## Volume per atom and density across crystals of space group R-3m

Here are 8 crystals of space group R-3m with their volume per atom and density. These values come from HISS calculations run in the unnamed plane-wave code. The mean atomic mass column needs no calculation at all, since the formula fixes it.

```
crystal    volume per atom (Å³)  mean atomic mass (u)  density (g/cm³)
InSb                       27.6                118.29             7.12
Nb2Cr3Mo                   14.3                 72.96             8.48
Nb2Fe3Mo                   13.4                 74.88             9.29
Lu2C                       20.9                120.65             9.59
AlFeAu2O4                  11.7                 67.60             9.63
Cu5Pt3                     13.3                112.87            14.08
Ag5Pt3                     16.4                140.57            14.27
Au5Pt3                     16.5                196.26            19.78
```

In this set, InSb has the largest volume per atom, 27.6 Å³, and AlFeAu2O4 the smallest, 11.7 Å³. There is a general tendency for the volume per atom to be larger when the mean atomic mass is higher, but it is a tendency, not a strict rule. Compare Cu5Pt3 with Nb2Cr3Mo. Although Cu5Pt3 has the higher mean atomic mass, 112.87 u against 72.96 u, its volume per atom of 13.3 Å³ is smaller than that of Nb2Cr3Mo, 14.3 Å³. In Cu5Pt3 13.3 Å³, Ag5Pt3 16.4 Å³, Au5Pt3 16.5 Å³, one element is replaced by heavier members of the same group, and each step gives a larger value of the volume per atom.